### Calculated maximum atomic spin moment, distance to the site's neighbours and substitution energy for sulfur-doped crystals

For 6 sulfur-doped crystals I calculated the maximum atomic spin moment, distance to the site's neighbours and substitution energy with PBE+D3(BJ), using the unnamed plane-wave code. The results are in the table below.

| crystal | crystal structure | defect | max. spin moment of an atom (μB) | mean distance to neighbours (Å) | substitution energy (eV) |
|---|---|---|---|---|---|
| NaLiNb2Br12 | Pc | S-doped, cell of 32 atoms | 0.3 | 2.1512 | 1.9 |
| ZrHfBr8 | P2 | S-doped, cell of 40 atoms | 0.5 | 2.3676 | 2.4 |
| HfTiCl8 | P2 | S-doped, cell of 30 atoms | 0.5 | 2.5201 | 2.4 |
| Cd2BrCl3 | P3m1 | S-doped, cell of 24 atoms | 0.5 | 2.6031 | 2.4 |
| MnBi2Te2Se2 | Cm | S-doped, cell of 28 atoms | 4.1 | 2.7510 | -0.1 |
| CaCl2 | R-3m | S-doped, cell of 48 atoms | 0.6 | 2.9036 | 3.5 |

I see a general tendency for a larger distance to the site's neighbours to go with a larger maximum atomic spin moment. S-doped CaCl2 does not fit the trend. Compared with S-doped MnBi2Te2Se2, its distance to the site's neighbours is larger (2.9036 Å against 2.7510 Å), while its maximum atomic spin moment is smaller (0.6 μB against 4.1 μB).

For the defects, I used the neutral state and the pure elements as the source and sink of atoms.